The table below lists the lattice parameter a and band gap of 9 crystals of space group P6_3mc, calculated with PBE+D3(BJ) in CP2K. The mean atomic mass in the table is not a calculated result. It follows directly from the formula.

<table>
<tr><th>crystal</th><th>mean atomic mass (u)</th><th>a (Å)</th><th>band gap (eV)</th></tr>
<tr><td>AlGa2Bi3</td><td>132.23</td><td>4.508</td><td>0.00</td></tr>
<tr><td>AlGa2Sb3</td><td>88.62</td><td>4.340</td><td>0.20</td></tr>
<tr><td>ZnTe</td><td>96.49</td><td>4.321</td><td>1.31</td></tr>
<tr><td>AlGa2As3</td><td>65.20</td><td>4.010</td><td>0.66</td></tr>
<tr><td>GaInSe2</td><td>85.62</td><td>3.904</td><td>0.37</td></tr>
<tr><td>AlGa2P3</td><td>43.23</td><td>3.848</td><td>1.45</td></tr>
<tr><td>GaS</td><td>50.89</td><td>3.592</td><td>1.54</td></tr>
<tr><td>MgZn2O3</td><td>33.84</td><td>3.285</td><td>1.32</td></tr>
<tr><td>AlGa2N3</td><td>34.74</td><td>3.173</td><td>2.42</td></tr>
</table>

A larger lattice parameter a tends to come with a smaller band gap in this table. ZnTe does not fit this tendency. Its lattice parameter a is larger than that of GaInSe2 (4.321 Å against 3.904 Å), yet its band gap is larger (1.31 eV against 0.37 eV). Looking at the band gap, AlGa2Bi3 is at the low end of the table with 0.00 eV and AlGa2N3 at the high end with 2.42 eV.